Values for density, mean nearest-neighbour distance and formation energy of 21 crystals that contain indium come from PET-OMat-S calculations run in UPET. The mean atomic mass needs no calculation, just the formula.

| crystal | structure | density (g/cm³) | mean atomic mass (u) | mean nearest-neighbour distance (Å) | formation energy (eV/atom) |
|---|---|---|---|---|---|
| InPb | CsCl type | 8.919 | 161.01 | 3.389 | -0.004 |
| InPd4Bi | P-6m2 | 11.481 | 124.91 | 2.734 | -0.341 |
| In5Sb4P | R3m | 5.261 | 109.21 | 2.782 | -0.103 |
| Ga2InBiAs2 | P3m1 | 5.906 | 102.18 | 2.609 | -0.094 |
| Nb6InCd | Pm-3 | 8.608 | 98.08 | 2.743 | 0.112 |
| In2AsP | Pmn2_1 | 4.974 | 83.88 | 2.604 | -0.229 |
| Al3In3Sb4P2 | Cm | 4.548 | 81.20 | 2.610 | -0.137 |
| Ga2In2As3P | Pm | 5.035 | 78.10 | 2.498 | -0.278 |
| In6AsP5 | Pmm2 | 4.717 | 76.56 | 2.587 | -0.229 |
| InCo2Ge | Heusler | 9.080 | 76.33 | 2.627 | 0.102 |
| In8As3N5 | Pm | 6.211 | 75.84 | 2.283 | 0.082 |
| MnInFeCo | F-43m | 8.809 | 71.13 | 2.592 | 0.163 |
| Al2InSb2N | I-4m2 | 5.145 | 71.05 | 2.390 | -0.050 |
| NbIn2Ni9 | P4/mmm | 9.225 | 70.90 | 2.595 | -0.157 |
| In2CdS4 | Ama2 | 4.108 | 67.18 | 2.489 | -0.584 |
| Y3In4N7 | C2/m | 7.101 | 58.86 | 2.370 | -0.631 |
| AlGa2In3P6 | Pm | 4.101 | 58.06 | 2.446 | -0.343 |
| AlGa2In9N12 | P31m | 6.349 | 57.00 | 2.081 | -0.120 |
| Y4Sc2GaInN8 | Pm | 5.884 | 46.38 | 2.314 | -1.299 |
| Sc2InN3 | C2/m | 5.673 | 41.13 | 2.246 | -1.198 |
| Al3InN4 | P4/mmm | 5.337 | 31.47 | 2.011 | -0.711 |

- The mean atomic mass and the mean nearest-neighbour distance tend to move together: higher mean atomic mass, larger mean nearest-neighbour distance.
- One exception is In8As3N5. Its mean atomic mass is higher than that of In2CdS4 (75.84 u vs 67.18 u), but its mean nearest-neighbour distance is smaller (2.283 Å vs 2.489 Å).
- The mean nearest-neighbour distance ranges from 2.011 Å for Al3InN4 to 3.389 Å for InPb.